Below are defect formation energy, density of states near the Fermi level, maximum shift of a host atom and outward shift of the neighbours of 9 point defects in crystals that contain carbon, calculated with PBE using VASP.

| crystal | crystal structure | defect | defect formation energy (eV) | DOS within 0.4 eV of the Fermi level (states/eV per atom) | max. shift of a host atom (Å) | mean outward shift of neighbours (Å) |
|---|---|---|---|---|---|---|
| Si2GeC | R3m | C vacancy, cell of 27 atoms | −0.913 | 0.180 | 1.4 | −0.24 |
| Hf2AlW2C3 | P-3m1 | Al vacancy, cell of 47 atoms | 2.531 | 0.361 | 0.1 | 0.02 |
| HfTa2C3 | P-3m1 | Ta vacancy, cell of 23 atoms | 5.391 | 0.251 | 0.1 | 0.06 |
| Si2C | Imm2 | Si vacancy (next to 4 Si), cell of 29 atoms | 0.401 | 0.099 | 0.4 | −0.18 |
| TaNbC2 | P-6m2 | Nb-on-Ta antisite, cell of 36 atoms | 0.055 | 0.758 | 0.0 | 0.01 |
| Ta3NbC4 | P-6m2 | Ta-on-Nb antisite, cell of 32 atoms | −0.008 | 0.394 | 0.0 | −0.01 |
| HfNbAlC | P-3m1 | Al vacancy, cell of 31 atoms | 3.142 | 0.455 | 0.1 | −0.01 |
| Ti4Al2CN | P-3m1 | C vacancy, cell of 31 atoms | 2.847 | 0.535 | 0.1 | 0.07 |
| Si4GeC3 | P-43m | Si vacancy, cell of 31 atoms | 1.348 | 0.134 | 1.7 | −0.42 |

The maximum shift of a host atom and the density of states near the Fermi level tend to move in opposite directions: larger maximum shift of a host atom, lower density of states near the Fermi level. The C vacancy in Ti4Al2CN and the Ta-on-Nb antisite in Ta3NbC4 go against this: the C vacancy in Ti4Al2CN has the larger maximum shift of a host atom (0.1 Å vs 0.0 Å), yet its density of states near the Fermi level is higher (0.535 states/eV per atom vs 0.394 states/eV per atom).